**Summary of transverse speed of sound and electron–phonon coupling constant for crystals that contain oxygen**

Calculations with PBEsol in the unnamed code were carried out for 17 crystals that contain oxygen, and the resulting transverse speed of sound and electron–phonon coupling constant are collected below.

| crystal | structure | transverse speed of sound (km/s) | electron–phonon coupling λ |
|---|---|---|---|
| Sc2AsO | R-3m | 3.66 | 0.84 |
| Y3ScO | Pm-3m | 2.49 | 0.78 |
| BaNaNb2O6 | P4/mmm | 4.31 | 0.19 |
| La3ZrO | Pm-3m | 2.16 | 0.65 |
| IrRuO4 | Cmmm | 3.31 | 0.19 |
| Sc3ZnO | Pm-3m | 4.28 | 0.19 |
| La3MgO | Pm-3m | 2.41 | 0.40 |
| La3ScO | Pm-3m | 2.32 | 0.44 |
| ZrHfCO | P4/mmm | 3.61 | 0.83 |
| La3InO | Pm-3m | 2.35 | 0.30 |
| Y6Al2O | Fm-3m | 2.98 | 0.34 |
| CuO | P4_2/mmc | 1.98 | 0.42 |
| BaNaTa2O6 | P4/mmm | 3.72 | 0.18 |
| NbVCO | P3m1 | 4.26 | 0.42 |
| La3YO | Pm-3m | 2.24 | 0.62 |
| Sc6O | P-31m | 3.54 | 0.44 |
| HfTiCO | P4/mmm | 3.98 | 0.67 |

Of the crystals listed, Sc2AsO has the largest electron–phonon coupling constant, at 0.84, and BaNaTa2O6 the smallest, at 0.18. A clear connection between the electron–phonon coupling constant and the transverse speed of sound is not apparent in these data. If the table is divided, the 3 crystals that contain carbon give a mean electron–phonon coupling constant of 0.64, and the others give 0.43.